For 9 single layers the table gives band gap, electron affinity and ionisation energy. The numbers were calculated with HSE06, run in the unnamed code. The crystal structures were relaxed beforehand with PBEsol, a different method from the one used here.

| crystal | band gap (eV) | electron affinity (eV) | ionisation energy (eV) |
|---|---|---|---|
| Sc2SnTe4 | 0.932 | 4.411 | 5.34 |
| ZrSe2 | 1.026 | 5.016 | 6.04 |
| SnBi2Te4 | 1.102 | 4.207 | 5.31 |
| Y2Te2Se | 1.410 | 4.859 | 6.27 |
| SnSe2 | 1.437 | 5.045 | 6.48 |
| Ga3Te2S | 2.435 | 3.239 | 5.67 |
| SnS2 | 2.459 | 4.915 | 7.37 |
| PdPtBrCl3 | 2.681 | 4.500 | 7.18 |
| SnO2 | 4.414 | 5.184 | 9.60 |

SnO2 has the largest electron affinity in the table, 5.184 eV, while Ga3Te2S has the smallest, 3.239 eV. On the whole, the crystals with a larger electron affinity are also the ones with a higher ionisation energy. ZrSe2 breaks this: its electron affinity is larger than that of PdPtBrCl3, 5.016 eV against 4.500 eV, yet its ionisation energy is lower, 6.04 eV against 7.18 eV.